## Band gap and ionisation energy across films that contain germanium

This covers 11 films that contain germanium. For each one the table gives band gap and ionisation energy, calculated with LDA in CP2K 2026.2. The structures were relaxed first, with PBEsol. These calculations used them as they were.

```
crystal	crystal structure	film	band gap (eV)	ionisation energy (eV)
Cu2GeSe3(010)	Cc	11.8 Å	0.2	4.98
SiGe(11-20)	R-3m	3.9 Å, H-capped	2.1	4.86
Si2GeC(100)	Pmn2_1	10.2 Å	0.3	4.97
SiGe2Sn(11-20)	P3m1	4.1 Å, H-capped	2.5	5.29
GeO2(100)	Pbcn	8.7 Å	1.6	8.66
SiGeO4(100)	Cmmm	6.1 Å	3.2	8.61
ZnGeN2(11-20)	R3m	4.8 Å	0.5	5.91
SiGe4(100)	C2/m	11.5 Å, H-capped	0.9	4.42
MgGeN2(11-20)	R3m	4.8 Å	0.6	5.33
SiGeSn2(11-20)	R3m	6.4 Å, H-capped	1.2	4.62
Si4GeC(010)	Cm	3.6 Å	0.8	5.21
```

Cu2GeSe3(010) has the smallest band gap here, 0.2 eV. At the other end is SiGeO4(100), with 3.2 eV. I see no clear link between band gap and ionisation energy in this table. I split the table. The 7 crystals that contain silicon average 1.6 eV in band gap. The remaining ones average 0.7 eV.